Listed here are the maximum shift of a host atom and defect formation energy of 16 germanium interstitials in crystals that contain germanium. Each value was computed with MACE-MPA-0 in MACE 0.3.16.

| crystal | crystal structure | defect | max. shift of a host atom (Å) | defect formation energy (eV) |
|---|---|---|---|---|
| SiGe3 | C2/m | Ge interstitial, cell of 33 atoms | 0.113 | 2.845 |
| Si10GeSn | Cm | Ge interstitial, cell of 37 atoms | 0.142 | 2.818 |
| Si3Ge5 | P-43m | Ge interstitial, cell of 33 atoms | 0.111 | 2.768 |
| Al2Ga2GeO8 | C2/m | Ge interstitial, cell of 27 atoms | 2.236 | 3.795 |
| Ti5Ge3 | P6_3/mcm | Ge interstitial, cell of 33 atoms | 0.148 | −0.514 |
| Si3Ge | P3m1 | Ge interstitial, cell of 37 atoms | 1.188 | 3.242 |
| SiGe2Sn | R3m | Ge interstitial, cell of 29 atoms | 1.355 | 2.149 |
| Ge | diamond | Ge interstitial, cell of 33 atoms | 0.131 | 2.740 |
| Si5Ge6Sn | Pm | Ge interstitial, cell of 25 atoms | 0.218 | 2.534 |
| Si2GeN4 | P2_1/m | Ge interstitial, cell of 29 atoms | 0.074 | 3.937 |
| Si5Ge3 | P3m1 | Ge interstitial, cell of 33 atoms | 1.051 | 2.880 |
| GeSiC2 | P6_3mc | Ge interstitial, cell of 33 atoms | 2.373 | 7.716 |
| Si2Ge | Cm | Ge interstitial, cell of 37 atoms | 0.081 | 2.588 |
| Si9Ge | Cm | Ge interstitial, cell of 31 atoms | 0.103 | 3.226 |
| Si6GeC5 | Pmm2 | Ge interstitial, cell of 49 atoms | 0.906 | 4.513 |
| Ge3Sn3N8 | R3 | Ge interstitial, cell of 29 atoms | 1.157 | 2.516 |

No clear link between maximum shift of a host atom and defect formation energy appears in these data. Of these crystals, the Ge interstitial in GeSiC2 has the highest defect formation energy, at 7.716 eV. The Ge interstitial in Ti5Ge3 has the lowest defect formation energy, at −0.514 eV.